**Computed volume per atom and density of crystals that contain tungsten**

Here are 16 crystals that contain tungsten with their volume per atom and density, calculated with PBE using VASP. Only the mean atomic mass is not a result of the calculations, since it follows from the formula.

<table>
<tr><th>crystal</th><th>volume per atom (Å³)</th><th>density (g/cm³)</th><th>mean atomic mass (u)</th></tr>
<tr><td>TaW2 (P6/mmm)</td><td>17.2</td><td>17.61</td><td>182.88</td></tr>
<tr><td>AuW7 (F-43m)</td><td>21.4</td><td>14.41</td><td>185.48</td></tr>
<tr><td>Ta3WN2 (P6/mmm)</td><td>15.5</td><td>13.50</td><td>125.78</td></tr>
<tr><td>W3B (ReO3 type)</td><td>18.0</td><td>12.96</td><td>140.58</td></tr>
<tr><td>AuW (zinc blende)</td><td>24.6</td><td>12.84</td><td>190.41</td></tr>
<tr><td>InW4 (Pm-3m)</td><td>22.2</td><td>12.70</td><td>170.04</td></tr>
<tr><td>SmHfW (P-6m2)</td><td>22.7</td><td>12.50</td><td>170.90</td></tr>
<tr><td>WBi2 (fluorite)</td><td>27.3</td><td>12.22</td><td>200.60</td></tr>
<tr><td>WTe (P6/mmm)</td><td>21.3</td><td>12.14</td><td>155.72</td></tr>
<tr><td>W3C2 (P6/mmm)</td><td>17.2</td><td>11.08</td><td>115.11</td></tr>
<tr><td>AlW3 (ReO3 type)</td><td>24.2</td><td>9.93</td><td>144.63</td></tr>
<tr><td>TaWSi4 (F-43m)</td><td>13.6</td><td>9.71</td><td>79.52</td></tr>
<tr><td>WSi2 (I4_1md)</td><td>16.5</td><td>8.05</td><td>80.00</td></tr>
<tr><td>ZnWO4 (P2/c)</td><td>11.4</td><td>7.59</td><td>52.20</td></tr>
<tr><td>WCl4F2 (I422)</td><td>16.1</td><td>5.38</td><td>51.95</td></tr>
<tr><td>WCl3F2 (P4mm)</td><td>19.1</td><td>4.76</td><td>54.70</td></tr>
</table>

On the whole, the mean atomic mass rises with the volume per atom in this table. Against this, AlW3 has a larger volume per atom than TaW2 (24.2 Å³ against 17.2 Å³), while its mean atomic mass is lower: 144.63 u against 182.88 u. The same goes for WCl3F2 compared with Ta3WN2. Its volume per atom is larger, 19.1 Å³ versus 15.5 Å³, but its mean atomic mass, at 54.70 u, is lower than the 125.78 u of Ta3WN2.